Results for crystals that contain aluminium: Debye temperature and maximum zone-centre phonon frequency without LO shift

The table lists the Debye temperature and maximum zone-centre phonon frequency without LO shift of 13 crystals that contain aluminium, calculated with PBE in VASP 6.6.1.

| crystal | structure | elastic Debye temperature (K) | max. phonon at Γ, no LO shift (cm⁻¹) |
|---|---|---|---|
| Sc2AlN3 | C2/m | 890 | 651.76 |
| GaAl3N4 | Pm | 811 | 715.81 |
| Ga3AlN4 | P3m1 | 663 | 739.53 |
| ScAl2GaN4 | Cm | 658 | 694.62 |
| HfAl2SnO6 | P4/mmm | 614 | 822.04 |
| AlGa2InO6 | P-3m1 | 532 | 658.80 |
| TaAlRu2 | Heusler | 459 | 294.31 |
| Al2InAsP2 | P3m1 | 374 | 409.27 |
| Al4RuMo | Cmmm | 366 | 355.80 |
| AlGa4Sb5 | Imm2 | 253 | 305.62 |
| AlIn2SbAs2 | I-4m2 | 243 | 315.98 |
| AlGaAu | half-Heusler | 215 | 212.51 |
| AlAgTe2 | P-3m1 | 150 | 263.32 |

AlGaAu marks the lower end of the maximum zone-centre phonon frequency without LO shift values with 212.51 cm⁻¹, and HfAl2SnO6 the upper end with 822.04 cm⁻¹. Where the Debye temperature is higher, the maximum zone-centre phonon frequency without LO shift is mostly higher too. Sc2AlN3 departs from this tendency: its Debye temperature is higher than that of HfAl2SnO6 (890 K against 614 K), yet its maximum zone-centre phonon frequency without LO shift is lower (651.76 cm⁻¹ against 822.04 cm⁻¹). The 4 crystals that contain nitrogen have a mean maximum zone-centre phonon frequency without LO shift of 700.43 cm⁻¹, the others a mean of 404.18 cm⁻¹.